**Mean nearest-neighbour distance, work function and surface energy across films that contain germanium**

The rows hold 7 films that contain germanium. Their mean nearest-neighbour distance, work function and surface energy are calculated values, obtained with PBE in the unnamed plane-wave code.

| crystal | crystal structure | film | mean nearest-neighbour distance (Å) | work function (eV) | surface energy (J/m²) |
|---|---|---|---|---|---|
| NiGe(010) | Pnma | 8.7 Å | 2.3377 | 4.6 | 1.43 |
| Ge2BiSbTe5(010) | Cm | 9.2 Å | 2.8239 | 4.6 | 0.17 |
| Ni2SiGe(010) | P2_1/m | 3.4 Å | 2.2454 | 4.6 | 1.30 |
| SiGe2Pb(11-20) | R3m | 8.5 Å | 2.5131 | 4.5 | 0.57 |
| GeC(11-20) | R-3m | 13.0 Å | 1.7495 | 4.4 | 1.30 |
| Si3GeC2(100) | I-4m2 | 6.6 Å | 1.9445 | 4.4 | 1.18 |
| LiSiGe(11-20) | R3m | 11.6 Å | 2.4842 | 4.2 | 0.82 |

No crystal in the table exceeds NiGe(010) in surface energy, at 1.43 J/m². None falls below Ge2BiSbTe5(010), at 0.17 J/m². Crystals with a larger mean nearest-neighbour distance tend to have a lower surface energy. Compare NiGe(010) with Si3GeC2(100). The mean nearest-neighbour distance is 2.3377 Å for NiGe(010) and 1.9445 Å for Si3GeC2(100). The surface energy is 1.43 J/m² and 1.18 J/m². So NiGe(010) has the larger mean nearest-neighbour distance and yet the higher surface energy.